This table holds density of states near the Fermi level, mean nearest-neighbour distance and surface energy for 16 films with (100) faces, all calculated in VASP at the LDA level.

```
crystal,crystal structure,film,DOS within 0.2 eV of the Fermi level (states/eV per atom),mean nearest-neighbour distance (Å),surface energy (J/m²)
Cu3Sn(100),Pmmn,6.3 Å,0.4,2.57,1.2
Zr6CN5(100),C2/m,9.7 Å,0.4,2.20,2.9
Sn(100),I4_1/amd,14.5 Å,0.5,2.96,0.6
SrSi(100),Cmcm,9.4 Å,0.7,2.78,1.1
Bi2TeO2(100),I4/mmm,5.9 Å,0.2,2.42,0.9
Ca2CuCl2O2(100),I4/mmm,9.5 Å,0.2,2.25,1.0
InPt2As(100),Pmn2_1,7.4 Å,0.4,2.50,1.3
NbWO4(100),Cmmm,3.5 Å,0.6,1.94,1.7
Al2GaAsN2(100),I-4m2,10.1 Å,0.1,1.97,0.9
TiSi(100),Pnma,6.4 Å,0.6,2.41,2.7
CoRh(100),Pmmn,9.1 Å,1.7,2.44,3.1
VO2(100),P4_2/mnm,9.1 Å,0.7,1.82,1.0
TiTaAl4(100),P2/m,12.1 Å,0.5,2.68,2.0
Sc3CoC4(100),Immm,5.1 Å,0.8,1.80,2.7
LuNi2B2C(100),I4/mmm,5.1 Å,0.5,1.80,2.8
Al8Co3(100),C2/m,8.0 Å,0.4,2.39,1.1
```

Sorting by surface energy gives no recognisable pattern in mean nearest-neighbour distance.